Listed below are the shear modulus and minimum optical phonon frequency of 9 crystals that contain rhodium, as calculated with MACE-MPA-0 in MACE. No calculation is involved in the mean atomic mass. It is fixed by the formula.

\begin{tabular}{lrrrr}
\hline
crystal & structure & shear modulus (GPa) & mean atomic mass (u) & min. optical phonon at Γ (cm⁻¹) \\
\hline
CoPt2Rh & C2/m & 103 & 138 & 96.8 \\
Al2CuRh3 & P4/mmm & 96 & 71 & 109.6 \\
LaInRh2Sb & I4mm & 22 & 116 & 69.5 \\
Co2RhW & P4/mmm & 159 & 101 & 115.1 \\
Al8CoCuRh2 & Cmmm & 62 & 45 & -59.6 \\
AuRhSn2 & P-3m1 & 28 & 134 & 71.2 \\
PtRh2 & R32 & 84 & 134 & 80.2 \\
CoRhRu & P3m1 & 145 & 88 & 103.1 \\
Ta6RhIr & Pm-3 & 92 & 173 & 82.8 \\
\hline
\end{tabular}

Looking at the shear modulus column, the values range from 22 GPa for LaInRh2Sb up to 159 GPa for Co2RhW. On the whole, a higher shear modulus tends to come with a higher minimum optical phonon frequency.

This does not hold for CoPt2Rh and Al2CuRh3. The shear modulus of CoPt2Rh is higher (103 GPa against 96 GPa), but its minimum optical phonon frequency of 96.8 cm⁻¹ is lower than the 109.6 cm⁻¹ of Al2CuRh3. The 4 crystals that contain cobalt have a mean shear modulus of 117 GPa, while the others average 64 GPa.

Look for negative entries among the phonon frequencies. Each one marks an imaginary frequency, which means the structure would not stay in this form.